Densities of states near the Fermi level of crystals that contain copper, a worked exercise

Consider the following 7 crystals that contain copper. Their densities of states near the Fermi level were calculated using GPAW at the revPBE level, and the results are given in the table. It should be borne in mind that the atomic positions and cell shapes come from a prior relaxation with PBEsol. Unlike the other columns, the mean atomic mass needs no calculation beyond the formula itself.

| crystal | structure | DOS within 0.2 eV of the Fermi level (states/eV per atom) | mean atomic mass (u) |
|---|---|---|---|
| In2Cu2Ag2Au3 | P3m1 | 0.272 | 129.26 |
| Cu3AgRh2 | Pm | 0.828 | 84.05 |
| Cu2Ag2Au3Sn2 | P3m1 | 0.257 | 130.13 |
| Cu3AgPd2Sn2 | R3m | 0.326 | 93.60 |
| Cu2AgPt | P4/mmm | 0.282 | 107.51 |
| TaCu | R-3m | 0.760 | 122.25 |
| Co5Cu3 | Fmm2 | 0.912 | 60.66 |

Of all the crystals listed, Co5Cu3 has the highest density of states near the Fermi level (0.912 states/eV per atom) and Cu2Ag2Au3Sn2 the lowest (0.257 states/eV per atom). Crystals with a higher mean atomic mass tend, on the whole, to have a lower density of states near the Fermi level. Compare TaCu with Cu3AgPd2Sn2: TaCu has the higher mean atomic mass, 122.25 u as against 93.60 u, and yet its density of states near the Fermi level (0.760 states/eV per atom) is higher than that of Cu3AgPd2Sn2 (0.326 states/eV per atom).